This table gathers calculated Fermi velocities for 9 crystals of three elements. The calculations were done in Quantum ESPRESSO with BLYP. The crystal structures had been relaxed with PBE before these calculations. The mean atomic mass in the table is not a result of the calculations. It follows directly from the formula.

| crystal | structure | mean atomic mass (u) | mean Fermi velocity (×10⁵ m/s) |
|---|---|---|---|
| CuAg2Sn | P3m1 | 99.5 | 9.43 |
| Cd2SbI | R-3m | 118.4 | 6.71 |
| Cd2AsI | R-3m | 106.7 | 5.66 |
| W2CO | P-6m2 | 98.9 | 5.34 |
| TiAl2Ag | P3m1 | 52.4 | 2.33 |
| V2CO | P-6m2 | 32.5 | 2.09 |
| TiAl2Ni | P3m1 | 40.1 | 1.95 |
| MgRuN2 | R3m | 38.3 | 1.80 |
| TiAl2Co | P3m1 | 40.2 | 1.72 |

The Fermi velocity spans from 1.72 ×10⁵ m/s for TiAl2Co to 9.43 ×10⁵ m/s for CuAg2Sn. On the whole, the Fermi velocity goes up with the mean atomic mass: where the mean atomic mass is higher, the Fermi velocity tends to be higher too. TiAl2Co and V2CO go against this. Although TiAl2Co has the higher mean atomic mass of the two, 40.2 u against 32.5 u, its Fermi velocity is lower, 1.72 ×10⁵ m/s against 2.09 ×10⁵ m/s. If we split the table, the 3 crystals that contain titanium come to a mean Fermi velocity of 2.00 ×10⁵ m/s, compared with 5.17 ×10⁵ m/s for the others.